# Table of density of states near the Fermi level and work function for films with (100) faces that contain germanium

Listed here are 10 films with (100) faces that contain germanium with their density of states near the Fermi level and work function. These are calculated values, obtained with r2SCAN+rVV10 in VASP, not measurements. All structures were first relaxed with r2SCAN. Only then were the listed properties calculated, with a different method.

\begin{tabular}{lrrrr}
\hline
crystal & crystal structure & film & DOS within 0.2 eV of the Fermi level (states/eV per atom) & work function (eV) \\
\hline
SrPd2Ge2(100) & I4/mmm & 8.7 Å & 0.54 & 3.9 \\
Ti2SiGe(100) & C2/m & 8.7 Å & 0.64 & 3.8 \\
LaRhGe3(100) & I4mm & 4.4 Å & 0.64 & 4.3 \\
NiGe(100) & Pnma & 10.6 Å & 0.42 & 4.8 \\
HfNiGe2(100) & Pmn2\_1 & 5.8 Å & 0.47 & 4.3 \\
WGe2(100) & I4/mmm & 8.3 Å & 0.50 & 4.9 \\
PtGe(100) & Pnma & 11.5 Å & 0.32 & 5.0 \\
LaPd2Ge2(100) & I4/mmm & 8.7 Å & 0.58 & 4.1 \\
NiPdGe2(100) & Pmn2\_1 & 7.0 Å & 0.45 & 4.6 \\
PdPtSiGe(100) & Pmn2\_1 & 5.4 Å & 0.46 & 4.8 \\
\hline
\end{tabular}

As a rule, crystals with a higher density of states near the Fermi level have a smaller work function, though the tendency is not strict. Compare WGe2(100) with NiPdGe2(100): the density of states near the Fermi level of WGe2(100) is higher (0.50 states/eV per atom against 0.45 states/eV per atom), while its work function is larger (4.9 eV against 4.6 eV). This runs against the tendency. The same departure from the tendency also appears for LaRhGe3(100) and SrPd2Ge2(100): the density of states near the Fermi level of LaRhGe3(100) is higher (0.64 states/eV per atom versus 0.54 states/eV per atom), but its work function is larger, at 4.3 eV compared with 3.9 eV.